# Calculated density and volume per atom for a set of crystals that contain oxygen

The table below gives the density and volume per atom of 11 crystals that contain oxygen, all calculated with MACE-MPA-0 in MACE 0.3.16.

| crystal | density (g/cm³) | volume per atom (Å³) |
|---|---|---|
| Ag2O (CdI2 type) | 8.8 | 14.503 |
| TaFeSn2O6 (Fm-3m) | 7.2 | 13.079 |
| Sr2NbAuO6 (Fm-3m) | 6.6 | 14.121 |
| BaSrScSbO6 (R3) | 5.8 | 13.907 |
| MgZn3O4 (R3m) | 4.8 | 12.372 |
| BeGa2O4 (P2_1/m) | 4.3 | 11.622 |
| BaGeP2O8 (C2/m) | 4.0 | 13.752 |
| Mg2ZnO3 (P-6m2) | 3.9 | 11.441 |
| Zn3P2O8 (P2_1/c) | 3.8 | 12.934 |
| ZrSi2O6 (C222) | 2.6 | 17.497 |
| Na2Li2SO (R3m) | 1.9 | 15.988 |

Sorting by volume per atom does not sort the density in any recognizable way. Density follows from two numbers, the mean atomic mass and the volume per atom. Mass in u divided by volume in Å³, times 1.6605, gives g/cm³. The volume per atom is largest for ZrSi2O6 (17.497 Å³) and smallest for Mg2ZnO3 (11.441 Å³). Averaged over the 3 crystals that contain zinc, the volume per atom is 12.249 Å³, against 14.309 Å³ for the rest.